## A table of electronic permittivity and heat capacity at 300 K for crystals of three elements

Below are 14 crystals of three elements with their electronic permittivity and heat capacity at 300 K, calculated with PBEsol using VASP 6.6.1.

| crystal | structure | electronic relative permittivity | isobaric heat capacity at 300 K (J/(K·mol of atoms)) |
|---|---|---|---|
| HfPtGe | half-Heusler | 16.84 | 24.0 |
| HgAl2Se4 | I-4 | 7.47 | 23.1 |
| LiInTe2 | I-42d | 7.35 | 23.5 |
| YGaN2 | P-4m2 | 7.19 | 19.7 |
| Zn2SeS | P3m1 | 6.61 | 23.2 |
| InAlN2 | I-42d | 6.18 | 17.6 |
| ScAlN2 | R3m | 6.02 | 17.3 |
| NaYS2 | R-3m | 5.39 | 23.7 |
| Sr4TeS3 | Pm-3m | 5.25 | 24.5 |
| BaSnO3 | cubic perovskite | 5.01 | 21.3 |
| Rb6Te2Se | Immm | 3.49 | 25.5 |
| K2HgO2 | I4/mmm | 3.16 | 23.2 |
| CaSO4 | Cmcm | 2.74 | 16.9 |
| CsRb3Cl4 | Pm-3m | 2.42 | 25.9 |

The highest heat capacity at 300 K belongs to CsRb3Cl4 (25.9 J/(K·mol of atoms)), the lowest heat capacity at 300 K to CaSO4 (16.9 J/(K·mol of atoms)). Knowing the heat capacity at 300 K of a crystal in this table says little about its electronic permittivity. In the table, 3 crystals contain nitrogen. Their mean heat capacity at 300 K is 18.2 J/(K·mol of atoms), compared with 23.2 J/(K·mol of atoms) for the rest. HfPtGe and NaYS2 are almost level in heat capacity at 300 K, at 24.0 J/(K·mol of atoms) and 23.7 J/(K·mol of atoms). In electronic permittivity they are well apart, at 16.84 and 5.39.